Calculated band gaps of crystals of space group Pm that contain sulfur

Calculated with r2SCAN in GPAW, the band gaps of 8 crystals of space group Pm that contain sulfur are set out below. The geometries were taken from an earlier relaxation with PBEsol. Mean atomic masses are taken from the formulae and do not come from the calculations.

```json
[
  {"crystal": "Mg4Se3S", "band gap (eV)": 3.50, "mean atomic mass (u)": 45.8},
  {"crystal": "Al4SeS3", "band gap (eV)": 2.09, "mean atomic mass (u)": 35.4},
  {"crystal": "Zn4Se3S", "band gap (eV)": 2.08, "mean atomic mass (u)": 66.3},
  {"crystal": "Al4TeSeS2", "band gap (eV)": 1.93, "mean atomic mass (u)": 47.3},
  {"crystal": "Zn4TeSe2S", "band gap (eV)": 1.28, "mean atomic mass (u)": 72.4},
  {"crystal": "In4SeS3", "band gap (eV)": 1.07, "mean atomic mass (u)": 79.3},
  {"crystal": "Ge3SnSe2S2", "band gap (eV)": 0.00, "mean atomic mass (u)": 69.8},
  {"crystal": "GaAgSeS", "band gap (eV)": 0.00, "mean atomic mass (u)": 72.2}
]
```

Crystals with a larger band gap tend to have a lower mean atomic mass. Zn4TeSe2S is an exception: its band gap is larger than that of Ge3SnSe2S2 (1.28 eV against 0.00 eV), yet its mean atomic mass is higher (72.4 u against 69.8 u). With band gaps of 2.09 eV and 2.08 eV, Al4SeS3 and Zn4Se3S are hardly distinguishable by band gap, yet the mean atomic mass is 35.4 u for the one and 66.3 u for the other.